The following table gathers calculated mean nearest-neighbour distance and bulk modulus for 14 crystals of space group I-4. The calculations were performed in UPET 0.3.1 at the PET-OMAD-S level.

```
crystal,mean nearest-neighbour distance (Å),bulk modulus (GPa)
In2CdTe4,2.8108,24.7
LiIn2AgTe4,2.7430,33.0
Ge5SnPb4,2.6986,42.8
GaInCdTe4,2.6909,27.0
Al2HgTe4,2.6611,28.8
ZnCdBi4S8,2.5218,51.0
Li2AlInSe4,2.4547,35.5
LiIn2AgS4,2.4449,46.2
ZnCuAgSiSe4,2.3749,66.2
HfCuAgHgS4,2.3502,69.0
ZnCuAgGeS4,2.2973,75.5
Al2CuAgS4,2.2954,79.9
SrW2PbO8,1.9259,70.2
Ca2WMoO8,1.8948,81.7
```

At 2.8108 Å, the mean nearest-neighbour distance of In2CdTe4 is the largest in the table, whereas that of Ca2WMoO8, at 1.8948 Å, is the smallest. There is a general tendency for the mean nearest-neighbour distance to be smaller in those crystals whose bulk modulus is higher. Compare LiIn2AgTe4 with GaInCdTe4: the bulk modulus is higher for LiIn2AgTe4 (33.0 GPa, against 27.0 GPa), whereas the mean nearest-neighbour distance is larger (2.7430 Å, against 2.6909 Å).